The table lists width of the top valence band and density for 7 crystals that contain chlorine. All values were calculated with PBEsol in the unnamed code.

```
crystal     structure  top valence band width (eV)  density (g/cm³)
CaCl2            Pnnm                          0.5             2.25
KCl         CsCl type                          1.5             2.37
SrCl2        fluorite                          1.1             3.19
Cs2MnCl6        Fm-3m                          0.3             3.42
Rb2InAgCl6      Fm-3m                          0.6             3.68
LuCl3            R-3c                          0.3             4.43
AgCl        CsCl type                          1.8             6.44
```

At 6.44 g/cm³, AgCl has the highest density in the table. At the other end stands CaCl2, with 2.25 g/cm³. In this table the width of the top valence band and the density show no clear relation.